## Results for films with (10-10) faces: band gap, mean nearest-neighbour distance and ionisation energy

The table lists the band gap, mean nearest-neighbour distance and ionisation energy of 7 films with (10-10) faces, calculated with LDA in VASP.

```
crystal           crystal structure    film  band gap (eV)  mean nearest-neighbour distance (Å)  ionisation energy (eV)
AlN(10-10)                 wurtzite   5.4 Å          2.574                                 1.78                     5.9
RbFeMo2O8(10-10)              P-3m1   9.7 Å          0.550                                 1.80                     5.3
AlInS3(10-10)              P6_3/mmc   6.8 Å          0.954                                 2.36                     6.1
GaAs(10-10)                wurtzite  13.7 Å          0.845                                 2.40                     5.0
Al5InSb6(10-10)                P31m  13.1 Å          0.878                                 2.65                     5.1
CdTe(10-10)                wurtzite  11.8 Å          1.190                                 2.74                     5.4
MgS(10-10)                   P6_3mc   6.9 Å          2.999                                 2.35                     6.4
```

As a tendency, crystals whose ionisation energy is higher also have a larger band gap. An exception is RbFeMo2O8(10-10): its ionisation energy is higher than that of GaAs(10-10) (5.3 eV against 5.0 eV), yet its band gap is smaller (0.550 eV against 0.845 eV). No crystal in the table exceeds the band gap of MgS(10-10) (2.999 eV), and none falls below that of RbFeMo2O8(10-10) (0.550 eV).